We calculated the minimum optical phonon frequency, lattice parameter b and maximum zone-centre phonon frequency without LO shift of 8 crystals of space group Pmmm that contain copper with PET-MAD-S 1.6, using UPET, and collected the results in the table below. The mean atomic mass is not a calculated result. It follows from the formula.

| crystal | min. optical phonon at Γ (cm⁻¹) | b (Å) | max. phonon at Γ, no LO shift (cm⁻¹) | mean atomic mass (u) |
|---|---|---|---|---|
| Sc2Cu3Ru3C2 | 62.5 | 4.0798 | 667.44 | 60.8 |
| Ta2AlCu | 61.0 | 3.9898 | 349.12 | 113.1 |
| Ti2AlCu | 156.1 | 3.8638 | 346.31 | 46.6 |
| Nb2AlCu | 69.8 | 3.9852 | 345.79 | 69.1 |
| AlCuAgPt | 87.0 | 3.8159 | 244.85 | 98.4 |
| ZnGaCuSb2 | -35.0 | 3.9691 | 202.39 | 88.4 |
| CuPt3 | 74.7 | 3.7679 | 197.15 | 162.2 |
| ZnCu2Hg | 83.5 | 3.0685 | 192.03 | 98.3 |

As a rule, a higher maximum zone-centre phonon frequency without LO shift comes with a larger lattice parameter b here, with some exceptions. Ti2AlCu and Nb2AlCu go against this. Ti2AlCu has the higher maximum zone-centre phonon frequency without LO shift (346.31 cm⁻¹ against 345.79 cm⁻¹), yet its lattice parameter b is smaller (3.8638 Å against 3.9852 Å). By lattice parameter b, Sc2Cu3Ru3C2 comes out on top with 4.0798 Å and ZnCu2Hg at the bottom with 3.0685 Å. Negative values in the table are imaginary frequencies. Where one shows up, the structure is not stable as given.